## Computed band gap, longitudinal speed of sound, volume per atom and density for a set of crystals of three elements

This section collects the band gap, longitudinal speed of sound, volume per atom and density of 7 crystals of three elements. Every value was obtained from revPBE calculations carried out in GPAW.

```
crystal     structure  band gap (eV)  longitudinal speed of sound (km/s)  volume per atom (Å³)  density (g/cm³)
VAlFe2        Heusler            0.0                                7.66                 11.87              6.6
Al2SbAs          P3m1            0.3                                5.03                 27.22              3.8
Mg4GeSn        P4/mmm            0.0                                5.08                 24.66              3.2
YPtBi    half-Heusler            0.0                                3.59                 25.93             10.5
GaAlP2           P3m1            1.5                                6.73                 21.46              3.1
GaAlN2          P-4m2            2.5                                8.49                 11.59              4.5
Al2SbAs         P-4m2            0.7                                5.09                 27.17              3.8
```

The longitudinal speed of sound ranges from 3.59 km/s for YPtBi to 8.49 km/s for GaAlN2. The longitudinal speed of sound and the volume per atom broadly move in opposite directions. Where the longitudinal speed of sound is higher, the volume per atom is usually smaller. Comparing Al2SbAs (P3m1) with YPtBi shows a departure from the tendency: Al2SbAs (P3m1) has the higher longitudinal speed of sound (5.03 km/s versus 3.59 km/s) but the larger volume per atom (27.22 Å³ versus 25.93 Å³).